# Data set of volume per atom, density of states near the Fermi level and formation energy for crystals of three elements

This data set lists the volume per atom, density of states near the Fermi level and formation energy of 12 crystals of three elements, all calculated with PBEsol in SIESTA.

```
crystal    structure  volume per atom (Å³)  DOS within 0.2 eV of the Fermi level (states/eV per atom)  formation energy (eV/atom)
Co2RuMo       P4/mmm                12.128                                                      0.879                      -0.008
MgRuP2           R3m                20.508                                                      0.830                      -0.015
Co6WMo         P-6m2                11.178                                                      0.797                      -0.111
AuPd2Sn         P3m1                17.490                                                      0.498                       0.012
CaZrAl8         C2/m                18.937                                                      0.487                      -0.145
LaCo2B2       I4/mmm                12.851                                                      0.431                      -0.519
In2SbAs         C222                25.056                                                      0.397                      -0.009
Zn3Pt3Sb2       Pmm2                16.872                                                      0.389                      -0.162
ScWO4           Cmmm                11.529                                                      0.370                      -2.788
Ti3NiS6          R-3                16.135                                                      0.357                      -1.377
Sc2GeS          R-3m                18.746                                                      0.334                      -1.489
In2AgAu2       P-3m1                20.837                                                      0.257                      -0.137
```

There is a tendency, with some exceptions, for the formation energy to be higher in crystals where the density of states near the Fermi level is higher. Not every pair follows the trend. LaCo2B2, whose density of states near the Fermi level is higher than that of In2AgAu2 (0.431 states/eV per atom versus 0.257 states/eV per atom), has a formation energy of -0.519 eV/atom, which is lower than the -0.137 eV/atom found for In2AgAu2.